The following table reports calculated maximum gap near the Fermi level and distance to the site's neighbours for 7 gallium-doped crystals that contain carbon. The calculations were made with GFN1-xTB, and tblite was used throughout.

| crystal | crystal structure | defect | max. gap near the Fermi level (eV) | mean distance to neighbours (Å) |
|---|---|---|---|---|
| Si4SnC5 | P3m1 | Ga-doped, cell of 30 atoms | 1.9 | 2.1098 |
| Si4GeC5 | P3m1 | Ga-doped, cell of 40 atoms | 2.1 | 2.0801 |
| Si5SnC6 | Pm | Ga-doped, cell of 24 atoms | 1.6 | 2.0816 |
| C | I4_1/amd | Ga-doped, −1% biaxial strain in the (001) plane, cell of 32 atoms | 4.9 | 1.8260 |
| GeSiC2 | R3m | Ga-doped, cell of 28 atoms | 0.7 | 2.1189 |
| Si2GeC3 | P3m1 | Ga-doped, cell of 24 atoms | 1.2 | 2.1049 |
| GeC | P3m1 | Ga-doped, cell of 30 atoms | 2.9 | 2.0737 |

Taken as a whole, the table shows a smaller distance to the site's neighbours for crystals whose maximum gap near the Fermi level is larger. The tendency does not hold for Ga-doped Si4SnC5 and Ga-doped Si5SnC6. With a maximum gap near the Fermi level of 1.9 eV, Ga-doped Si4SnC5 lies above Ga-doped Si5SnC6 at 1.6 eV, yet the distance to the site's neighbours of Ga-doped Si4SnC5 is larger, with 2.1098 Å against 2.0816 Å. Of the crystals in the table, Ga-doped C has the largest maximum gap near the Fermi level, at 4.9 eV, and Ga-doped GeSiC2 the smallest, at 0.7 eV.